Table: shear modulus and lattice parameter a for crystals of space group P-43m that contain germanium

For 7 crystals of space group P-43m that contain germanium I calculated the shear modulus and lattice parameter a with PBEsol, using Quantum ESPRESSO, and the following table sets out the results.

| crystal | shear modulus (GPa) | a (Å) |
|---|---|---|
| V4Co4Si3Ge | 109.09 | 5.3830 |
| Si4GeC3 | 106.79 | 4.6515 |
| V4Co4SiGe3 | 100.05 | 5.4260 |
| Si7Ge | 60.32 | 5.4578 |
| Li4Al4Si3Ge | 53.10 | 5.9085 |
| Li4Al4SiGe3 | 51.73 | 5.9348 |
| SiGe7 | 50.86 | 5.6373 |

- I find the highest shear modulus for V4Co4Si3Ge, at 109.09 GPa, and the lowest for SiGe7, at 50.86 GPa.
- On the whole, crystals with a larger lattice parameter a have a lower shear modulus, though the rule is not strict.
- Not every pair fits. For V4Co4Si3Ge and Si4GeC3 the lattice parameter a is 5.3830 Å and 4.6515 Å, the shear modulus 109.09 GPa and 106.79 GPa, so V4Co4Si3Ge has the higher shear modulus in spite of its larger lattice parameter a.
- With 5.4260 Å and 5.4578 Å, V4Co4SiGe3 and Si7Ge are almost equal in lattice parameter a. Their shear modulus, however, is 100.05 GPa and 60.32 GPa.